Computed maximum atomic spin moment and gap between filled and empty levels for point defects in crystals that contain titanium

Listed here are 6 point defects in crystals that contain titanium together with their maximum atomic spin moment and gap between filled and empty levels, which were computed with PBE0 using VASP. The crystal structures used here had been relaxed beforehand with PBE.

| crystal | crystal structure | defect | max. spin moment of an atom (μB) | gap between filled and empty levels (eV) |
|---|---|---|---|---|
| HfTiSi2O8 | Cmmm | F interstitial, cell of 25 atoms | 0.411 | 2.5 |
| Sr3Ti2O7 | I4/mmm | Sr vacancy (12-fold site), cell of 23 atoms | 0.438 | 0.0 |
| TiSiO4 | Cmmm | V-doped, cell of 24 atoms | 0.939 | 3.4 |
| LiTiFeO4 | Imm2 | O interstitial, cell of 29 atoms | 4.129 | 4.1 |
| HfTiO4 | Cm | 12.5% N | 0.567 | 3.0 |
| TiSiC2 | P3m1 | Nb-doped, cell of 32 atoms | 0.117 | 0.0 |

- There is a general tendency for the maximum atomic spin moment to be larger in crystals whose gap between filled and empty levels is larger.
- The tendency does not hold for every pair. The F interstitial in HfTiSi2O8 has the larger gap between filled and empty levels (2.5 eV against 0.0 eV for the Sr vacancy in Sr3Ti2O7), yet its maximum atomic spin moment of 0.411 μB is smaller than that of the Sr vacancy in Sr3Ti2O7, at 0.438 μB.
- Of all the crystals in the table, the O interstitial in LiTiFeO4 shows the largest maximum atomic spin moment (4.129 μB) and Nb-doped TiSiC2 the smallest (0.117 μB).